Using VASP and r2SCAN+rVV10, I worked out the density, density of states near the Fermi level and volume per atom of 10 crystals of space group P-6m2. The results are gathered in the table. The mean atomic mass comes straight from the formula. It is not an output of the calculations.

| crystal | density (g/cm³) | DOS within 0.2 eV of the Fermi level (states/eV per atom) | volume per atom (Å³) | mean atomic mass (u) |
|---|---|---|---|---|
| TiSiC2 | 3.62 | 0.1 | 11.466 | 25 |
| HfTaNi6 | 12.14 | 0.4 | 12.165 | 89 |
| VWS4 | 5.63 | 0.1 | 17.843 | 61 |
| TaMoS4 | 5.95 | 0.4 | 18.850 | 68 |
| SiGe2C | 3.75 | 0.2 | 20.541 | 46 |
| TaTeS | 8.16 | 1.0 | 23.100 | 114 |
| TaMoTe4 | 8.17 | 0.5 | 26.674 | 131 |
| Ge3Pb | 6.54 | 0.1 | 26.990 | 106 |
| ZrMoTe4 | 6.81 | 0.2 | 28.366 | 116 |
| Sc2TlBi3 | 8.48 | 0.7 | 30.065 | 154 |

A rough rule holds in this set. A larger volume per atom tends to come with a higher mean atomic mass. Treat it as a tendency only. The trend does not hold for every pair. Compare SiGe2C with HfTaNi6. The volume per atom of SiGe2C is 20.541 Å³, that of HfTaNi6 is 12.165 Å³. But the mean atomic mass of SiGe2C is lower, at 46 u against 89 u. Start with the extremes. Sc2TlBi3 has the largest volume per atom in the table, at 30.065 Å³. TiSiC2 has the smallest, at 11.466 Å³. Look at the 3 crystals that contain tellurium. On average their volume per atom is 26.047 Å³. For all the others it is 19.703 Å³.